## Gap between filled and empty levels and maximum shift of a host atom of point defects in crystals that contain silicon

The table gives calculated values of the gap between filled and empty levels and maximum shift of a host atom for 10 point defects in crystals that contain silicon. The calculations were done in VASP with PBEsol.

| crystal | crystal structure | defect | gap between filled and empty levels (eV) | max. shift of a host atom (Å) |
|---|---|---|---|---|
| Si4SnC5 | P3m1 | Sn interstitial, cell of 31 atoms | 0.527 | 1.48 |
| Si2GeSnO8 | Cmmm | O vacancy (next to 1 O, 2 Si and 1 Sn), cell of 23 atoms | 2.470 | 0.80 |
| SiGe | P3m1 | Si vacancy (site 3 of 4), cell of 31 atoms | 0.000 | 0.41 |
| Ca3SiO | Imma | Ca vacancy (11-fold site), cell of 29 atoms | 0.000 | 0.39 |
| Si5GeN8 | Pm | N vacancy (site 5 of 8), cell of 27 atoms | 0.000 | 0.19 |
| Si4GeSnN8 | Pm | N vacancy (site 7 of 8), cell of 27 atoms | 0.000 | 0.19 |
| Ti2Si3C5 | R3m | Ti vacancy (site 1 of 2), cell of 39 atoms | 0.297 | 0.18 |
| SiGe2SnO8 | Cmmm | Sn-on-Ge antisite, cell of 24 atoms | 2.009 | 0.13 |
| Mg2Si | antifluorite | Mg vacancy, cell of 23 atoms | 0.000 | 0.12 |
| TiSiC2 | P3m1 | Ti-on-Si antisite (site 4 of 4), cell of 48 atoms | 0.844 | 0.11 |

The largest maximum shift of a host atom is found for the Sn interstitial in Si4SnC5 and the smallest for the Ti-on-Si antisite in TiSiC2, with values of 1.48 Å and 0.11 Å. No clear tendency links the maximum shift of a host atom to the gap between filled and empty levels in these results. For the crystals that contain tin, 4 in total, the mean maximum shift of a host atom is 0.65 Å. For the rest it is 0.23 Å.